# Crystals of space group P4/mmm compared by elastic constant C12 and effective electron mass

For 7 crystals of space group P4/mmm, the elastic constant C12 and effective electron mass were computed at the PBEsol level with VASP 6.6.1. The table gives the results.

```
crystal,C12 (GPa),electron mass (mₑ)
BaSrTi2O6,100,0.55
RbHf2InO6,94,0.44
Ag4Cl3F,59,0.28
Al5InN6,36,0.40
CsMg4AsN2,24,0.11
InTlI2,16,0.27
Rb2NaAuO,6,0.33
```

The table shows a tendency for the elastic constant C12 to rise along with the effective electron mass. An exception appears between Rb2NaAuO (effective electron mass 0.33 mₑ, elastic constant C12 6 GPa) and CsMg4AsN2 (effective electron mass 0.11 mₑ, elastic constant C12 24 GPa). The effective electron mass is larger for Rb2NaAuO, but its elastic constant C12 is lower. No crystal in the table exceeds the elastic constant C12 of BaSrTi2O6, and none falls below that of Rb2NaAuO. Among the 3 crystals that contain oxygen, the elastic constant C12 averages 67 GPa. Outside this group the average is 34 GPa. These results say nothing about whether every crystal here can be made. Some of them exist only on paper.